Calculations with PW91 in FLEUR MaX-R8.1 were carried out for 11 crystals of space group Fm-3m that contain chlorine, and the resulting band gaps are tabulated below. Structures relaxed beforehand with PBE were used. Values of the mean atomic mass derive from the formula rather than from the calculations.

| crystal | mean atomic mass (u) | band gap (eV) |
|---|---|---|
| Cs2LaAgCl6 | 73 | 3.56 |
| Cs2SnCl6 | 66 | 2.64 |
| Cs2LaTlCl6 | 82 | 3.87 |
| Cs2PbCl6 | 76 | 1.39 |
| Cs2LiLaCl6 | 62 | 4.49 |
| Cs2GeCl6 | 61 | 2.18 |
| K2AgSbCl6 | 52 | 1.30 |
| Rb2SnCl6 | 56 | 2.51 |
| Tl2SnCl6 | 82 | 2.43 |
| Cs2NaLaCl6 | 64 | 4.63 |
| Cs2AgSbCl6 | 71 | 1.37 |

Among the crystals listed, the band gap is largest for Cs2NaLaCl6 at 4.63 eV and smallest for K2AgSbCl6 at 1.30 eV. No systematic connection between the mean atomic mass and the band gap can be made out from the values listed. The mean atomic mass of Cs2LiLaCl6 (62 u) is close to that of Cs2GeCl6 (61 u), while the band gap differs markedly: 4.49 eV against 2.18 eV. The band gap does not change monotonically in the series Cs2GeCl6 2.18 eV, Cs2SnCl6 2.64 eV, Cs2PbCl6 1.39 eV, although only one element is replaced down its group.